# Mean nearest-neighbour distance, lattice parameter c and formation energy of crystals of the NiAs type

Calculations with PBE+D3 in CP2K 2026.2 gave the mean nearest-neighbour distance, lattice parameter c and formation energy listed here for 7 crystals of the NiAs type.

| crystal | mean nearest-neighbour distance (Å) | c (Å) | formation energy (eV/atom) |
|---|---|---|---|
| BP | 2.161 | 5.032 | 0.7064 |
| SiC | 2.031 | 4.735 | 0.4895 |
| NaSb | 2.958 | 5.577 | 0.1620 |
| CuBi | 2.699 | 5.103 | 0.1438 |
| GaN | 2.149 | 5.092 | 0.0165 |
| LaAs | 3.111 | 7.548 | -1.3829 |
| LuS | 2.695 | 6.769 | -1.9363 |

- The formation energy is highest for BP (0.7064 eV/atom) and lowest for LuS (-1.9363 eV/atom).
- The lattice parameter c and the formation energy tend to move in opposite directions: a larger lattice parameter c usually goes with a lower formation energy.
- The tendency does not hold for NaSb and GaN. Although the lattice parameter c of NaSb, 5.577 Å, is larger than that of GaN, 5.092 Å, its formation energy of 0.1620 eV/atom is higher than the 0.0165 eV/atom of GaN.